Using SevenNet-l3i5 in SevenNet, we calculate the density, Young's modulus and transverse speed of sound for each of 10 crystals of space group P-1. The table shows the values.

```json
[
  {"crystal": "Sr3Cu2PbO6", "density (g/cm³)": 6.383, "Young's modulus (GPa)": 114.8, "transverse speed of sound (km/s)": 2.633},
  {"crystal": "NaSb3H2O9", "density (g/cm³)": 4.285, "Young's modulus (GPa)": 42.1, "transverse speed of sound (km/s)": 1.964},
  {"crystal": "Zr7P4O8", "density (g/cm³)": 4.777, "Young's modulus (GPa)": 113.6, "transverse speed of sound (km/s)": 2.987},
  {"crystal": "Hf2TiVO8", "density (g/cm³)": 6.974, "Young's modulus (GPa)": 237.4, "transverse speed of sound (km/s)": 3.596},
  {"crystal": "AgGeF6", "density (g/cm³)": 4.282, "Young's modulus (GPa)": 30.6, "transverse speed of sound (km/s)": 1.677},
  {"crystal": "HfTi2VO8", "density (g/cm³)": 5.650, "Young's modulus (GPa)": 240.8, "transverse speed of sound (km/s)": 4.026},
  {"crystal": "La2MnSiO6", "density (g/cm³)": 6.321, "Young's modulus (GPa)": 122.0, "transverse speed of sound (km/s)": 2.653},
  {"crystal": "YSc2In2N5", "density (g/cm³)": 6.180, "Young's modulus (GPa)": 224.9, "transverse speed of sound (km/s)": 3.771},
  {"crystal": "HfSi2SnO8", "density (g/cm³)": 6.562, "Young's modulus (GPa)": 299.9, "transverse speed of sound (km/s)": 4.260},
  {"crystal": "HfTiTa4Nb2C8", "density (g/cm³)": 11.283, "Young's modulus (GPa)": 421.7, "transverse speed of sound (km/s)": 3.849}
]
```

In most cases, a higher transverse speed of sound goes with a higher Young's modulus. The tendency does not hold for Zr7P4O8 and Sr3Cu2PbO6. Although Zr7P4O8 has the higher transverse speed of sound of the two, 2.987 km/s against 2.633 km/s, its Young's modulus of 113.6 GPa is lower than the 114.8 GPa of Sr3Cu2PbO6. Among the crystals that contain hafnium, 4 in all, the mean transverse speed of sound is 3.933 km/s. For the rest it is 2.614 km/s.